The table lists the net spin moment per atom, volume per atom and lattice parameter c of 8 crystals of space group I4/mmm, calculated with PBE+U in SIESTA.

| crystal | net moment per atom (μB) | volume per atom (Å³) | c (Å) |
|---|---|---|---|
| K2NiF4 | 0.000 | 15.56 | 13.172 |
| K2CoF4 | 0.000 | 15.91 | 13.068 |
| K2MnF4 | 0.000 | 16.99 | 13.335 |
| NbCrF6 | 0.375 | 17.97 | 8.707 |
| Rb3MnF6 | 0.400 | 19.26 | 9.898 |
| Rb3CrF6 | 0.300 | 19.80 | 9.469 |
| Rb3RuF6 | 0.100 | 20.34 | 9.620 |
| K2NiO2 | 0.400 | 20.48 | 13.103 |

The largest volume per atom in the table belonged to K2NiO2 (20.48 Å³), the smallest to K2NiF4 (15.56 Å³). Crystals with a larger volume per atom mostly had a larger net spin moment per atom as well. Rb3RuF6 and NbCrF6 went against this tendency. Rb3RuF6 had the larger volume per atom (20.34 Å³ against 17.97 Å³), yet its net spin moment per atom (0.100 μB) was smaller than that of NbCrF6 (0.375 μB). The 3 crystals that contain rubidium had a mean volume per atom of 19.80 Å³. The others had a mean of 17.38 Å³. With an almost equal volume per atom, at 20.34 Å³ and 20.48 Å³, Rb3RuF6 and K2NiO2 still differed in the net spin moment per atom, at 0.100 μB and 0.400 μB.